The mean nearest-neighbour distance and maximum zone-centre phonon frequency without LO shift of crystals of space group Cm

For 8 crystals of space group Cm, we calculated the mean nearest-neighbour distance and maximum zone-centre phonon frequency without LO shift with MACE-MPA-0, using MACE 0.3.16. The results are collected in the table that follows. Calculations of this kind do not show whether all of these crystals can actually be made, and some of them exist only on paper.

```
crystal      mean nearest-neighbour distance (Å)  max. phonon at Γ, no LO shift (cm⁻¹)
La3Al3N2O6                                 1.925                                889.88
VMn2BiO7                                   1.900                                750.37
ScAl3Ga2N6                                 1.924                                716.04
Ga3InO6                                    1.907                                703.13
MoSiGe                                     2.615                                363.20
MgZn3Se4                                   2.501                                277.71
Ni3Sn2Bi2                                  2.669                                192.22
In3AgAu2Sn6                                2.958                                125.58
```

Of all the crystals in the table, La3Al3N2O6 has the highest maximum zone-centre phonon frequency without LO shift, at 889.88 cm⁻¹, and In3AgAu2Sn6 has the lowest, at 125.58 cm⁻¹. On the whole, the mean nearest-neighbour distance and the maximum zone-centre phonon frequency without LO shift move in opposite directions: where the mean nearest-neighbour distance is larger, the maximum zone-centre phonon frequency without LO shift is usually lower. One exception is La3Al3N2O6. Its mean nearest-neighbour distance of 1.925 Å is larger than the 1.907 Å of Ga3InO6, but its maximum zone-centre phonon frequency without LO shift, at 889.88 cm⁻¹, is higher than that of Ga3InO6, at 703.13 cm⁻¹. On average, the maximum zone-centre phonon frequency without LO shift is 781.13 cm⁻¹ for the 3 crystals that contain oxygen and 334.95 cm⁻¹ for the remaining ones.